Crystals that contain aluminium compared by densities of states near the Fermi level

For 9 crystals that contain aluminium, the densities of states near the Fermi level listed here come from calculations with HSE06, carried out in the unnamed plane-wave code. The geometry of each crystal came from an earlier relaxation with r2SCAN, a method other than the one used for the values here. Unlike the other columns, the mean atomic mass needs no calculation of this kind, since it comes straight from the formula.

```
crystal,DOS within 0.2 eV of the Fermi level (states/eV per atom),mean atomic mass (u)
AlCu7 (Fm-3m),0.17,59.0
Al3Cu2 (P-3m1),0.19,41.6
AlAu5 (P-62m),0.25,168.6
AlCu8 (I4/mmm),0.25,59.5
MnAl (CsCl type),0.30,41.0
AlNi (CsCl type),0.30,42.8
Zn2Al7 (P-31m),0.30,35.5
TiAlCu2 (Heusler),0.33,50.5
Al2Pt (antifluorite),0.34,83.0
```

In this set of crystals, the density of states near the Fermi level does not appear to depend in any clear way on the mean atomic mass. At one end of the range stands Al2Pt, whose density of states near the Fermi level of 0.34 states/eV per atom is the highest here. At the other end is AlCu7, with 0.17 states/eV per atom. A mean density of states near the Fermi level of 0.24 states/eV per atom for the 4 crystals that contain copper stands against 0.30 states/eV per atom for all the others.